Fermi velocity and density of states near the Fermi level across crystals that contain magnesium

This table holds Fermi velocity and density of states near the Fermi level for 6 crystals that contain magnesium. The values come from optB88-vdW calculations in VASP. Before these calculations, each structure was relaxed with PBEsol. The mean atomic mass is not a calculated result but follows from the formula.

```
crystal      structure  mean Fermi velocity (×10⁵ m/s)  DOS within 0.2 eV of the Fermi level (states/eV per atom)  mean atomic mass (u)
MgZnAgSi         F-43m                           9.374                                                       0.45                  56.4
MgCuBi    half-Heusler                           7.824                                                       0.19                  98.9
MgZnAgSn         F-43m                          10.525                                                       0.46                  79.1
MgZnAgGe         F-43m                           9.869                                                       0.45                  67.5
MgZnAgSb         F-43m                           9.108                                                       0.34                  79.8
MgZnAgPb         F-43m                          10.705                                                       0.47                 101.2
```

The Fermi velocity ranges from 7.824 ×10⁵ m/s for MgCuBi to 10.705 ×10⁵ m/s for MgZnAgPb. Crystals with a higher density of states near the Fermi level mostly have a higher Fermi velocity. The Fermi velocity increases at every step of the series MgZnAgSi 9.374 ×10⁵ m/s, MgZnAgGe 9.869 ×10⁵ m/s, MgZnAgSn 10.525 ×10⁵ m/s, MgZnAgPb 10.705 ×10⁵ m/s, where one element moves down a group.